**Crystals of space group P3m1 that contain copper: Young's modulus, bulk modulus, minimum optical phonon frequency and elastic constant C44**

For 15 crystals of space group P3m1 that contain copper I computed the Young's modulus, bulk modulus, minimum optical phonon frequency and elastic constant C44 with PET-OMat-S in UPET 0.3.1, and the results are collected in the table below.

| crystal | Young's modulus (GPa) | bulk modulus (GPa) | min. optical phonon at Γ (cm⁻¹) | C44 (GPa) |
|---|---|---|---|---|
| ZnCuSeS | 58 | 67 | 61.65 | 20 |
| CoCuSnBi | 92 | 81 | 106.03 | 45 |
| In2Ni2Cu | 82 | 103 | 75.71 | 26 |
| Co6Ni5Cu | 225 | 171 | 35.75 | 69 |
| TiAl3Cu | 118 | 91 | 126.04 | 44 |
| Cu8Se3S5 | 34 | 79 | 19.76 | 12 |
| Cu6TeS5 | 34 | 76 | 23.83 | 13 |
| CoCu2Ag | 122 | 132 | 61.67 | 37 |
| In3NiCu | 83 | 75 | 83.09 | 34 |
| CoCuPt | 210 | 186 | 88.43 | 62 |
| CuAgPt | 144 | 151 | 65.01 | 38 |
| CuAgSnBi | 39 | 55 | 66.85 | 19 |
| NiCu3Pt | 74 | 138 | 72.95 | 31 |
| CdCu3S4 | 40 | 72 | 32.46 | 10 |
| MgCuTe2 | 19 | 40 | 14.98 | 4 |

- Of all the entries, TiAl3Cu shows the highest minimum optical phonon frequency (126.04 cm⁻¹) and MgCuTe2 the lowest (14.98 cm⁻¹).
- On the whole, a higher elastic constant C44 goes along with a higher minimum optical phonon frequency in this set.
- One pair that goes against the trend is Co6Ni5Cu and In2Ni2Cu. The elastic constant C44 is 69 GPa for Co6Ni5Cu and 26 GPa for In2Ni2Cu, while the minimum optical phonon frequency is 35.75 cm⁻¹ and 75.71 cm⁻¹, so the minimum optical phonon frequency of Co6Ni5Cu is lower despite its higher elastic constant C44.
- Splitting the table, the 4 crystals that contain sulfur come to a mean minimum optical phonon frequency of 34.42 cm⁻¹, and the others to 72.41 cm⁻¹.